### Results for aluminium vacancies: density of states near the Fermi level and maximum shift of a host atom

Collected below are the density of states near the Fermi level and maximum shift of a host atom of 8 aluminium vacancies, obtained from r2SCAN calculations carried out with the unnamed plane-wave code.

| crystal | crystal structure | defect | DOS within 0.4 eV of the Fermi level (states/eV per atom) | max. shift of a host atom (Å) |
|---|---|---|---|---|
| Al2CuAg | Pmmm | Al vacancy, cell of 31 atoms | 0.269 | 0.233 |
| Ti2AlN3 | C2/m | Al vacancy, cell of 35 atoms | 0.230 | 0.173 |
| ThAl8Pd4 | I4/mmm | Al vacancy (10-fold site), cell of 25 atoms | 0.336 | 0.125 |
| Al3In3Sb2AsP3 | Pmm2 | Al vacancy (next to 3 P and 1 Sb), cell of 47 atoms | 0.086 | 2.195 |
| Zr2Al3Au | R-3m | Al vacancy, cell of 47 atoms | 0.713 | 0.092 |
| Nb6AlSiC4 | P-6m2 | Al vacancy, cell of 47 atoms | 0.377 | 0.075 |
| Al5Cu | P-3m1 | Al vacancy (site 2 of 5), cell of 47 atoms | 0.345 | 0.080 |
| MgAl2Cu | Cmcm | Al vacancy, cell of 31 atoms | 0.288 | 0.168 |

A larger maximum shift of a host atom generally goes along with a lower density of states near the Fermi level in this table. A comparison of the Al vacancy in Al2CuAg with the Al vacancy in Ti2AlN3 runs the other way. With 0.233 Å against 0.173 Å, the maximum shift of a host atom of the Al vacancy in Al2CuAg is larger, while its density of states near the Fermi level, 0.269 states/eV per atom against 0.230 states/eV per atom, is higher. Within this set, the Al vacancy in Zr2Al3Au shows the highest density of states near the Fermi level and the Al vacancy in Al3In3Sb2AsP3 the lowest.